Here we have 9 crystals of the CsCl type. Their elastic constant C44 and Fermi velocity were computed with LDA, using VASP.

| crystal | C44 (GPa) | mean Fermi velocity (×10⁵ m/s) |
|---|---|---|
| NbV | 0.6 | 4.108 |
| VCr | 36.6 | 5.286 |
| LiAg | 39.2 | 10.133 |
| YRh | 41.9 | 4.891 |
| VMo | 56.9 | 7.301 |
| CdAg | 63.6 | 14.773 |
| MnPd | 101.6 | 5.043 |
| MnPt | 114.1 | 4.492 |
| AlFe | 158.9 | 3.284 |

The elastic constant C44 and the Fermi velocity appear to vary independently across this table.